Crystals that contain gallium: density and bulk modulus

The density and bulk modulus given here for 10 crystals that contain gallium are computed values. They come from PET-MAD-S 1.6+D3(BJ) calculations carried out with UPET. The mean atomic mass is derived from the formula of each crystal. It is not an output of the calculations.

```
crystal,density (g/cm³),mean atomic mass (u),bulk modulus (GPa)
Al3GaIn4Sb8 (I-4m2),5.2,99.00,47.36
Ga2TeSe (P6_3mc),5.3,86.50,28.73
GaAgSe2 (I-42d),5.7,83.88,55.63
GaRu2P (P2_1),9.2,75.71,165.54
AlGa2As3 (Cmc2_1),4.8,65.20,69.53
Ga2SeS (Cm),4.5,62.62,34.47
YGaIn2N4 (Cm),6.1,55.54,137.27
YGaInN3 (Cc),6.0,52.58,144.18
YAlGaN3 (Cc),5.0,37.94,172.52
Sc4GaN5 (C2/m),4.9,31.96,207.68
```

Of all crystals listed, Sc4GaN5 has the highest bulk modulus (207.68 GPa). Ga2TeSe has the lowest bulk modulus (28.73 GPa). Mean atomic mass and bulk modulus tend to move in opposite directions. Where the mean atomic mass is higher, the bulk modulus is usually lower.

An example against the trend is GaAgSe2. Its mean atomic mass of 83.88 u exceeds the 62.62 u of Ga2SeS. Its bulk modulus of 55.63 GPa is nonetheless higher than that of Ga2SeS, which is 34.47 GPa. The mean bulk modulus is 165.41 GPa for the 4 crystals that contain nitrogen. It is 66.88 GPa for all other crystals listed.